Calculated band gap and formation energy for crystals that contain zinc

The following table covers 13 crystals that contain zinc. It shows their calculated band gap and formation energy, obtained with PBEsol in the unnamed plane-wave code. Unlike the other columns, the mean atomic mass was not computed. It is simply read off from the formula.

```json
[
  {"crystal": "MgZn4Se4S", "structure": "R3m", "mean atomic mass (u)": 63, "band gap (eV)": 1.373, "formation energy (eV/atom)": -0.7891},
  {"crystal": "Zn4Te3Se", "structure": "P-4m2", "mean atomic mass (u)": 90, "band gap (eV)": 1.065, "formation energy (eV/atom)": -0.4524},
  {"crystal": "ZnCdSi2As4", "structure": "I-4", "mean atomic mass (u)": 67, "band gap (eV)": 0.833, "formation energy (eV/atom)": -0.1275},
  {"crystal": "ZnGeO2", "structure": "P3m1", "mean atomic mass (u)": 43, "band gap (eV)": 0.190, "formation energy (eV/atom)": -1.0629},
  {"crystal": "Zn2Ag", "structure": "P6_3/mmc", "mean atomic mass (u)": 80, "band gap (eV)": 0.000, "formation energy (eV/atom)": -0.0406},
  {"crystal": "Zn5Cd2Ni5", "structure": "P-3m1", "mean atomic mass (u)": 70, "band gap (eV)": 0.000, "formation energy (eV/atom)": -0.0079},
  {"crystal": "TiZnPt2", "structure": "Heusler", "mean atomic mass (u)": 126, "band gap (eV)": 0.000, "formation energy (eV/atom)": -0.7450},
  {"crystal": "ZnSiBi2", "structure": "I-42d", "mean atomic mass (u)": 128, "band gap (eV)": 0.000, "formation energy (eV/atom)": 0.2459},
  {"crystal": "MgZnCdSnO4", "structure": "Pmmm", "mean atomic mass (u)": 48, "band gap (eV)": 0.000, "formation energy (eV/atom)": -1.3402},
  {"crystal": "ZnCdO2", "structure": "P3m1", "mean atomic mass (u)": 52, "band gap (eV)": 0.000, "formation energy (eV/atom)": -1.1953},
  {"crystal": "Zn2Pb2Te3Se", "structure": "Pmmm", "mean atomic mass (u)": 126, "band gap (eV)": 0.000, "formation energy (eV/atom)": -0.1957},
  {"crystal": "La2ZnPd2Sn", "structure": "Pc", "mean atomic mass (u)": 112, "band gap (eV)": 0.000, "formation energy (eV/atom)": -0.7181},
  {"crystal": "Zn5Cd2CuO8", "structure": "P3m1", "mean atomic mass (u)": 46, "band gap (eV)": 0.000, "formation energy (eV/atom)": -1.1786}
]
```

The formation energy and the mean atomic mass tend to move together. A crystal with a higher formation energy usually has a higher mean atomic mass as well. Zn5Cd2Ni5 and TiZnPt2 go against this tendency. Zn5Cd2Ni5 has the higher formation energy of the two (−0.0079 eV/atom and −0.7450 eV/atom), but its mean atomic mass of 70 u is lower than that of TiZnPt2, which is 126 u. The formation energy is highest for ZnSiBi2 (0.2459 eV/atom) and lowest for MgZnCdSnO4 (−1.3402 eV/atom). Of the crystals in the table, 4 contain oxygen. These have a mean formation energy of −1.1943 eV/atom. The other crystals have a mean of −0.3145 eV/atom.